Below are volume per atom, formation energy and net spin moment per atom for 10 crystals of space group R-3m. They come from calculations with PBE+U, carried out in VASP. The mean atomic mass is not a calculated result. It follows directly from the formula.

```
crystal      volume per atom (Å³)  formation energy (eV/atom)  net moment per atom (μB)  mean atomic mass (u)
Gd3Ga7Cu2                    18.6                       -0.48                      1.82                 90.58
Gd3Au2Ir7                    18.6                       -0.54                      1.74                184.27
Co5PdO8                      10.7                       -1.24                      0.07                 37.79
Co2Re6PbO18                  13.7                       -1.77                      0.08                 64.09
TaCr3Tl2O8                   14.0                       -2.07                      0.00                 62.41
SrNiC2O6                     11.8                       -2.12                      0.00                 26.63
BaSr4Mn5O15                  11.9                       -2.43                      0.64                 40.10
Rb2MgNiF6                    15.0                       -3.08                      0.20                 36.79
Rb2CaNiF6                    17.1                       -3.17                      0.20                 38.37
Rb2LiVF6                     14.7                       -3.20                      0.00                 34.28
```

In most pairs of crystals, the one with the larger net spin moment per atom also has the higher mean atomic mass. The tendency does not hold for Rb2MgNiF6 and TaCr3Tl2O8. Although Rb2MgNiF6 has the larger net spin moment per atom, 0.20 μB compared with 0.00 μB, its mean atomic mass of 36.79 u is lower than the 62.41 u of TaCr3Tl2O8. The mean net spin moment per atom is 0.16 μB for the 5 crystals that contain oxygen and 0.79 μB for the rest.